### Volume per atom and density in crystals that contain zinc

For 8 crystals that contain zinc, the table gives the volume per atom and density as calculated with vdW-DF-cx in SIESTA.

| crystal | structure | volume per atom (Å³) | density (g/cm³) |
|---|---|---|---|
| Mg3Zn2O5 | R-3m | 9.72 | 4.8 |
| ZnS | R3m | 19.43 | 4.2 |
| CdZnS2 | P-4m2 | 22.00 | 4.6 |
| Zn2In2S5 | R3m | 22.34 | 4.3 |
| TiZnCu2Se4 | I-42m | 22.37 | 5.2 |
| Zn2Pb2As3P | C2 | 26.66 | 6.2 |
| ZnPbTe2 | R-3m | 28.65 | 7.6 |
| ZnCd3Te2Se2 | Amm2 | 29.53 | 5.7 |

The density and the volume per atom mostly go up together in this table. Compare Mg3Zn2O5 and Zn2In2S5. The density of Mg3Zn2O5 is higher, 4.8 g/cm³ against 4.3 g/cm³, but its volume per atom is smaller: 9.72 Å³ against 22.34 Å³. Density equals the mean atomic mass divided by the volume per atom. With the mass in u and the volume in Å³, we multiply by 1.6605 to get g/cm³. We find the largest volume per atom for ZnCd3Te2Se2, at 29.53 Å³, and the smallest volume per atom for Mg3Zn2O5, at 9.72 Å³.